Calculated band gaps for crystals that contain oxygen

This table covers 10 crystals that contain oxygen. Its columns give the band gaps. The numbers come from r2SCAN calculations run in VASP 6.6.1. The crystal structures were relaxed before these calculations. This was done with another method, PBE. The average atomic mass is given for reference. It follows from the formula of each crystal.

\begin{tabular}{lrr}
\hline
crystal & mean atomic mass (u) & band gap (eV) \\
\hline
ZrTiO4 (P2\_1/m) & 33.8 & 3.2 \\
ZrTiO4 (P-4m2) & 33.8 & 2.8 \\
Ca2ZrTiO6 (P4/mmm) & 31.5 & 2.0 \\
SrTi2SnO6 (P4/mmm) & 39.8 & 1.8 \\
NaFeO2 (C2/m) & 27.7 & 1.0 \\
Ba2La2CuO6 (I4/mmm) & 64.7 & 0.0 \\
InAuH2O4 (Pm) & 47.2 & 0.0 \\
La2HfCoO6 (Fm-3m) & 61.1 & 0.0 \\
Zn6Cu2CO (P4/mmm) & 54.7 & 0.0 \\
Ca2NbRuO6 (I4/m) & 37.0 & 0.0 \\
\hline
\end{tabular}

The band gap and the mean atomic mass tend to move in opposite directions. Where the band gap is larger, the mean atomic mass is usually lower. A few crystals may not follow this. Not every crystal follows this trend. Compare ZrTiO4 (P2_1/m) with NaFeO2. ZrTiO4 (P2_1/m) has the larger band gap of the two, 3.2 eV against 1.0 eV. Yet its mean atomic mass is higher, 33.8 u against 27.7 u. Now split the table into two groups. 4 crystals contain titanium. Their mean band gap is 2.5 eV. The remaining crystals have a mean band gap of 0.2 eV.